Calculated minimum optical phonon frequency and density for crystals that contain oxygen

For 9 crystals that contain oxygen, the table reports the minimum optical phonon frequency and density, computed at the MACE-MPA-0 level in MACE.

| crystal | structure | min. optical phonon at Γ (cm⁻¹) | density (g/cm³) |
|---|---|---|---|
| ZrRuPb2O6 | I4/m | -53 | 8.543 |
| BaCdSn2O6 | R3 | 98 | 6.448 |
| LiHf2AlO6 | Pmm2 | -261 | 6.269 |
| La3MgO | Pm-3m | 48 | 5.726 |
| NaLaZr2O6 | Amm2 | -61 | 5.008 |
| ScNbGe2O6 | Amm2 | 80 | 4.400 |
| LiNbO3 | R-3 | 151 | 4.179 |
| TiCO4 | Cmmm | -765 | 3.999 |
| K6CO | P-6m2 | -155 | 1.744 |

In this table, the density and the minimum optical phonon frequency show no clear relation. Of the crystals listed, LiNbO3 has the highest minimum optical phonon frequency (151 cm⁻¹) and TiCO4 the lowest (-765 cm⁻¹). A negative value in the phonon frequency column represents an imaginary frequency. Its presence shows that the structure is not stable in this form. Users should be aware that some crystals in this set exist only on paper, and that calculations of this kind do not show whether every crystal can be made.